### Computed minimum direct gap and energy above the bulk, sheets that contain oxygen

The table below lists the minimum direct gap and energy above the bulk of 10 sheets that contain oxygen, which we calculate with vdW-DF-C09 in SIESTA.

```
crystal            form  minimum direct gap (eV)  energy above the bulk (J/m²)
PbO        single layer                    2.634                          0.44
MgPb3O4        2 layers                    2.497                          0.42
SnO            4 layers                    1.709                          0.62
Na2SnH6O6  single layer                    3.986                          0.67
MgSn3O4        2 layers                    2.059                          0.55
ZnMoO4     single layer                    3.049                          0.56
MoSnO5     single layer                    2.697                          0.71
YIO            2 layers                    3.680                          0.34
MoO3       single layer                    2.321                          0.47
PtO2           2 layers                    2.005                          0.65
```

At the top of the range for minimum direct gap stands Na2SnH6O6 with 3.986 eV. At the bottom stands SnO with 1.709 eV. Sorting by energy above the bulk does not bring the minimum direct gap values into any clear order. A nearly equal energy above the bulk (0.55 J/m² for MgSn3O4, 0.56 J/m² for ZnMoO4) does not bring a similar minimum direct gap here, since the values are 2.059 eV and 3.049 eV.